Listed below are the minimum direct gap and ionisation energy of 9 sheets that contain zirconium, as calculated with PBE0@PBE using GPAW. Prior to these calculations, all structures had been relaxed with PBE+D3(BJ).

```
crystal             form  minimum direct gap (eV)  ionisation energy (eV)
ZrMo2O8         2 layers                     5.77                  10.376
ZrHfS4      single layer                     2.76                   7.251
ZrS2            2 layers                     3.48                   7.246
ZrHf3S8         2 layers                     2.69                   7.238
ZrHf2S6     single layer                     2.93                   7.231
Zr3Se2S4    single layer                     2.52                   6.761
ZrHfSe2S2       2 layers                     2.12                   6.602
ZrHf2Se4S2      2 layers                     2.13                   6.429
ZrHfSe4         2 layers                     1.79                   6.239
```

In general, a larger minimum direct gap is accompanied by a higher ionisation energy. This trend is not followed by ZrS2 and ZrHfS4. For ZrS2, the minimum direct gap is 3.48 eV and the ionisation energy is 7.246 eV, while for ZrHfS4 they are 2.76 eV and 7.251 eV. Thus the minimum direct gap of ZrS2 is larger, but its ionisation energy is lower. The ionisation energy ranges from 6.239 eV for ZrHfSe4 to 10.376 eV for ZrMo2O8.